Results for crystals that contain silver: Fermi velocity, volume per atom and formation energy

The table lists the Fermi velocity, volume per atom and formation energy of 16 crystals that contain silver, as calculated with r2SCAN in VASP 6.6.1.

<table>
<tr><th>crystal</th><th>structure</th><th>mean Fermi velocity (×10⁵ m/s)</th><th>volume per atom (Å³)</th><th>formation energy (eV/atom)</th></tr>
<tr><td>AgSn</td><td>CsCl type</td><td>12.8</td><td>22.087</td><td>0.21</td></tr>
<tr><td>InAg2Au</td><td>P4/mmm</td><td>12.4</td><td>18.439</td><td>-0.11</td></tr>
<tr><td>AlAg2Pd</td><td>F-43m</td><td>12.1</td><td>15.829</td><td>-0.27</td></tr>
<tr><td>Al2NiAg</td><td>Heusler</td><td>11.3</td><td>13.812</td><td>-0.26</td></tr>
<tr><td>AgAu3</td><td>Cu3Au type</td><td>10.7</td><td>17.449</td><td>-0.06</td></tr>
<tr><td>CuAg2Sn</td><td>P3m1</td><td>9.8</td><td>18.220</td><td>0.22</td></tr>
<tr><td>CuAgAuSn</td><td>P3m1</td><td>9.5</td><td>19.687</td><td>0.07</td></tr>
<tr><td>Cu2AgBi</td><td>F-43m</td><td>7.6</td><td>17.800</td><td>0.38</td></tr>
<tr><td>GaAgTeSe</td><td>P4mm</td><td>6.9</td><td>23.720</td><td>0.09</td></tr>
<tr><td>CoCuAgIr</td><td>P3m1</td><td>5.0</td><td>13.732</td><td>0.16</td></tr>
<tr><td>GaAgRe2</td><td>P4/mmm</td><td>4.6</td><td>14.948</td><td>0.67</td></tr>
<tr><td>AlAgRe2</td><td>P4/mmm</td><td>4.2</td><td>14.891</td><td>0.53</td></tr>
<tr><td>TlAgS2</td><td>I-4m2</td><td>4.1</td><td>22.391</td><td>0.05</td></tr>
<tr><td>AlCoAg</td><td>half-Heusler</td><td>3.8</td><td>17.359</td><td>0.52</td></tr>
<tr><td>NbAg</td><td>CsCl type</td><td>3.5</td><td>17.828</td><td>0.57</td></tr>
<tr><td>Ni2CuAg</td><td>F-43m</td><td>2.3</td><td>12.461</td><td>0.27</td></tr>
</table>

Among these crystals, the Fermi velocity of AgSn is the highest, at 12.8 ×10⁵ m/s. That of Ni2CuAg is the lowest, at 2.3 ×10⁵ m/s. The table shows a tendency for the formation energy to be lower in crystals whose Fermi velocity is higher. One exception concerns CuAg2Sn and TlAgS2. The Fermi velocity is higher for CuAg2Sn (9.8 ×10⁵ m/s) than for TlAgS2 (4.1 ×10⁵ m/s), while the formation energy of CuAg2Sn, at 0.22 eV/atom, is higher than that of TlAgS2, at 0.05 eV/atom. The mean Fermi velocity is 10.9 ×10⁵ m/s for the 3 crystals that contain gold and 6.8 ×10⁵ m/s for the others.

Calculations of this sort leave open whether all these crystals can be made. Some of them have so far existed only on paper.